We calculated the formation energy and mean nearest-neighbour distance for 19 crystals that contain lanthanum with PET-OMat-S in UPET. The results are given in the table.

\begin{tabular}{lrrr}
\hline
crystal & structure & formation energy (eV/atom) & mean nearest-neighbour distance (Å) \\
\hline
LaBi & rock salt & -1.0329 & 3.331 \\
LaCeH4 & R-3m & -0.5931 & 2.384 \\
SrLaPd4Ge4 & P4/mmm & -0.7784 & 2.717 \\
LaGe2 & CdI2 type & -0.6633 & 2.793 \\
LaPt2SiGe & Pmm2 & -1.0411 & 2.646 \\
LaAl3Pd2 & P6/mmm & -0.8482 & 2.747 \\
LaZnAuAs2 & P3m1 & -0.6932 & 2.688 \\
Li3La & Fm-3m & 0.1876 & 3.226 \\
LaGe & Pnma & -0.8525 & 2.936 \\
Ca3LaIn4 & I-4m2 & -0.5014 & 3.302 \\
Ca3LaGe8 & P-4m2 & -0.4591 & 2.713 \\
LaSnPb2 & P4/mmm & -0.4810 & 3.470 \\
KLaAs & Imm2 & -0.5694 & 3.129 \\
KLaHf2Se6 & P4/mmm & -1.3463 & 2.799 \\
LiLaSnP2 & Pmmm & -0.7560 & 2.710 \\
LaBrCl2 & Pm & -2.4758 & 2.993 \\
La2AlPd2 & Fdd2 & -0.8065 & 2.820 \\
LaCoCuSi2 & I-4m2 & -0.5915 & 2.536 \\
LaCo2B2 & I4/mmm & -0.4793 & 2.205 \\
\hline
\end{tabular}

At one end of the range stood LaSnPb2, with a mean nearest-neighbour distance of 3.470 Å, the largest mean nearest-neighbour distance in the table. At the other end stood LaCo2B2, with 2.205 Å. Knowing the formation energy of a crystal in this set did not tell us much about its mean nearest-neighbour distance. For LaSnPb2 and LaCo2B2, the formation energy hardly differed (-0.4810 eV/atom against -0.4793 eV/atom), yet the mean nearest-neighbour distance was 3.470 Å for the first and 2.205 Å for the second. It should be kept in mind that calculations like these do not show whether all of these crystals can be made. Some exist only on paper.